Mean nearest-neighbour distance and surface energy in films with (11-20) faces that contain sulfur, calculated values

Below are 14 films with (11-20) faces that contain sulfur. For each, the table gives mean nearest-neighbour distance and surface energy as calculated with PET-MAD-S 1.6 in UPET.

| crystal | crystal structure | film | mean nearest-neighbour distance (Å) | surface energy (J/m²) |
|---|---|---|---|---|
| Pb2TeS(11-20) | R-3m | 8.9 Å | 2.823 | 0.247 |
| La2Se2S(11-20) | P-6m2 | 7.0 Å | 2.791 | 0.644 |
| Hg5Se4S(11-20) | R3m | 4.3 Å | 2.559 | 0.178 |
| NaNbSeS(11-20) | P-6m2 | 8.5 Å | 2.558 | 1.108 |
| Zr2S(11-20) | CdI2 type | 10.6 Å | 2.552 | 1.803 |
| MgCdS2(11-20) | R-3m | 11.4 Å | 2.530 | 0.889 |
| Cd2HgSeS2(11-20) | P3m1 | 6.4 Å | 2.514 | 0.384 |
| MgCdTeS(11-20) | P3m1 | 6.5 Å | 2.508 | 0.346 |
| Zn2Cd2HgS5(11-20) | R3m | 8.0 Å | 2.382 | 0.347 |
| Zn3Cd2SeS4(11-20) | R3m | 4.0 Å | 2.325 | 0.369 |
| Zn3Hg2SeS4(11-20) | R3m | 4.0 Å | 2.319 | 0.277 |
| MgZn3S4(11-20) | P3m1 | 5.7 Å | 2.288 | 0.553 |
| Zn3BeSeS3(11-20) | R3m | 3.8 Å | 2.179 | 0.362 |
| V2SiS2N2(11-20) | P-6m2 | 4.5 Å | 1.960 | 1.704 |

No clear trend connects surface energy with mean nearest-neighbour distance for these crystals. Surface energy ranges from 0.178 J/m² for Hg5Se4S(11-20) to 1.803 J/m² for Zr2S(11-20). Mean surface energy: 0.296 J/m² for the 4 crystals that contain mercury, 0.802 J/m² for the rest.